For this exercise, the density and mean nearest-neighbour distance of 10 crystals that contain arsenic were calculated with PBE, using Quantum ESPRESSO 7.5, and collected in the table below. We obtained the mean atomic mass from the formula of each crystal, not from the calculations.

| crystal | structure | density (g/cm³) | mean atomic mass (u) | mean nearest-neighbour distance (Å) |
|---|---|---|---|---|
| In5Sb4As | R3m | 5.371 | 113.6 | 2.81 |
| CuHgAs | P4/nmm | 9.854 | 113.0 | 2.50 |
| Rb6BiAs | P4/mmm | 3.772 | 99.6 | 3.82 |
| Ga2Sb4As4PN | C222 | 5.211 | 80.9 | 2.47 |
| GaIn2AsN2 | P3m1 | 6.059 | 67.0 | 2.20 |
| Al5GaInAs6P | Cm | 3.967 | 57.1 | 2.47 |
| AlGa2As2N | I-4m2 | 4.792 | 55.0 | 2.27 |
| CdAs2O6 | P-31m | 5.625 | 39.8 | 1.93 |
| SrAs2O6 | P-31m | 4.700 | 37.1 | 1.95 |
| Al3AsPN | P3m1 | 3.095 | 33.5 | 2.17 |

In this set, the mean nearest-neighbour distance ranged from 1.93 Å for CdAs2O6 to 3.82 Å for Rb6BiAs. On the whole, the mean nearest-neighbour distance was larger where the mean atomic mass was higher. Comparing CdAs2O6 with Al3AsPN gave a counterexample. The mean atomic mass of CdAs2O6, 39.8 u, was higher than that of Al3AsPN, 33.5 u, whereas its mean nearest-neighbour distance, 1.93 Å, was smaller than the 2.17 Å found for Al3AsPN.